### Crystals of space group P4_2/mmc and their maximum zone-centre phonon frequency without LO shift, minimum optical phonon frequency, density and mean nearest-neighbour distance

The table that follows gathers 10 crystals of space group P4_2/mmc together with their maximum zone-centre phonon frequency without LO shift, minimum optical phonon frequency, density and mean nearest-neighbour distance. The values are not measured but calculated, with PET-OMAD-S as implemented in UPET.

| crystal | max. phonon at Γ, no LO shift (cm⁻¹) | min. optical phonon at Γ (cm⁻¹) | density (g/cm³) | mean nearest-neighbour distance (Å) |
|---|---|---|---|---|
| PtS | 461.4 | 105.83 | 10.309 | 2.31 |
| MoH | 1597.4 | 44.65 | 8.662 | 1.82 |
| NiH | 1544.0 | 26.75 | 7.343 | 1.64 |
| AgSnAs | 267.3 | −50.39 | 6.598 | 2.62 |
| NiSe | 319.2 | 132.68 | 6.397 | 2.29 |
| PdS | 412.3 | 120.41 | 6.267 | 2.31 |
| ZrH | 1347.6 | 145.25 | 6.027 | 2.03 |
| CuSe | 244.1 | 99.86 | 5.873 | 2.38 |
| NiS | 423.5 | 163.27 | 4.986 | 2.17 |
| TiH | 1399.0 | 197.49 | 4.162 | 1.85 |

No crystal in the table exceeds PtS in density (10.309 g/cm³), and none falls below TiH (4.162 g/cm³). A higher density goes, in most cases, with a lower minimum optical phonon frequency. I note an exception in PtS and AgSnAs. Although PtS has a higher density (10.309 g/cm³) than AgSnAs (6.598 g/cm³), its minimum optical phonon frequency of 105.83 cm⁻¹ is higher than the −50.39 cm⁻¹ found for AgSnAs. Going down the group in the series NiS 4.986 g/cm³, PdS 6.267 g/cm³, PtS 10.309 g/cm³, I find that the density increases at every step.

In the table of phonon frequencies, a negative entry stands for an imaginary frequency. Where one appears, I take it to mean that the structure is not stable in this form.